Comparison of densities of states near the Fermi level across crystals of space group Pm-3m that contain nitrogen

The values of densities of states near the Fermi level shown here for 8 crystals of space group Pm-3m that contain nitrogen come from WC calculations carried out in Quantum ESPRESSO 7.5. The crystal structures were relaxed beforehand with PBE. Unlike the other columns, the mean atomic mass comes straight from the formula rather than from the calculations.

| crystal | DOS within 0.2 eV of the Fermi level (states/eV per atom) | mean atomic mass (u) |
|---|---|---|
| TiGa3N4 | 0.274 | 39 |
| Ga4N | 0.455 | 59 |
| ZnMo3N | 0.683 | 73 |
| ZnIr3N | 0.776 | 131 |
| ZnRu3N | 0.950 | 77 |
| ZnCo3N | 1.002 | 51 |
| Co4N | 1.360 | 50 |
| Ni4N | 1.618 | 50 |

The density of states near the Fermi level is highest for Ni4N and lowest for TiGa3N4, at 1.618 states/eV per atom and 0.274 states/eV per atom respectively. We see no consistent pattern between the density of states near the Fermi level and the mean atomic mass among these entries.